Listed below are 9 crystals of space group Pmm2 together with their volume per atom and net spin moment per atom. These values were obtained from calculations with PBEsol performed in VASP.

| crystal | volume per atom (Å³) | net moment per atom (μB) |
|---|---|---|
| LaCeAu2Bi2Sb2 | 25.4 | 0.0 |
| TiGa3In2Sb6 | 30.9 | 0.1 |
| CoNiGe2 | 12.6 | 0.1 |
| In2CoAu4Sn | 19.0 | 0.2 |
| CoNi2Cu | 10.6 | 0.7 |
| MnCrNi2As2 | 12.7 | 0.7 |
| LiMn2AgO4 | 10.7 | 1.0 |
| Fe3CoNi4Pd4 | 12.1 | 1.2 |
| Co6NiRh | 10.9 | 1.4 |

In most cases, a larger volume per atom was accompanied by a smaller net spin moment per atom. An exception to this tendency was Fe3CoNi4Pd4: its volume per atom was larger than that of CoNi2Cu (12.1 Å³ against 10.6 Å³), yet its net spin moment per atom was larger (1.2 μB against 0.7 μB).